**Band gap, mean nearest-neighbour distance and formation energy of crystals of space group P-42_1m**

Using Quantum ESPRESSO 7.5 with PBE, we calculated the band gap, mean nearest-neighbour distance and formation energy of 12 crystals of space group P-42_1m. The table summarises these values.

```
crystal     band gap (eV)  mean nearest-neighbour distance (Å)  formation energy (eV/atom)
ZrSiO4                2.8                                 1.85                       -2.84
AlGaWO6               1.4                                 1.92                       -2.23
IrWO4                 0.0                                 1.97                       -1.30
HfTiO4                2.3                                 1.99                       -3.26
WMoO4                 0.0                                 2.00                       -1.90
TaWO4                 0.0                                 2.01                       -2.21
NbWO4                 0.0                                 2.01                       -2.19
MgZnF4                4.7                                 2.03                       -2.91
TaNbO4                0.0                                 2.03                       -2.56
ZrHfO4                3.8                                 2.10                       -3.46
CaHfTiPbO6            2.0                                 2.11                       -2.81
HfTiN                 0.0                                 2.12                       -1.24
```

There is a general tendency for the formation energy to be lower in crystals whose band gap is larger. Not every pair follows this. Although ZrSiO4 has a larger band gap than HfTiO4 (2.8 eV against 2.3 eV), its formation energy is higher (-2.84 eV/atom against -3.26 eV/atom). If we separate out the 5 crystals that contain tungsten, their formation energy averages -1.97 eV/atom. For the rest, the average is -2.73 eV/atom. Among these crystals, HfTiN has the highest formation energy, at -1.24 eV/atom, and ZrHfO4 the lowest formation energy, at -3.46 eV/atom.

One known feature of PBE is that its band gaps are usually smaller than the measured values.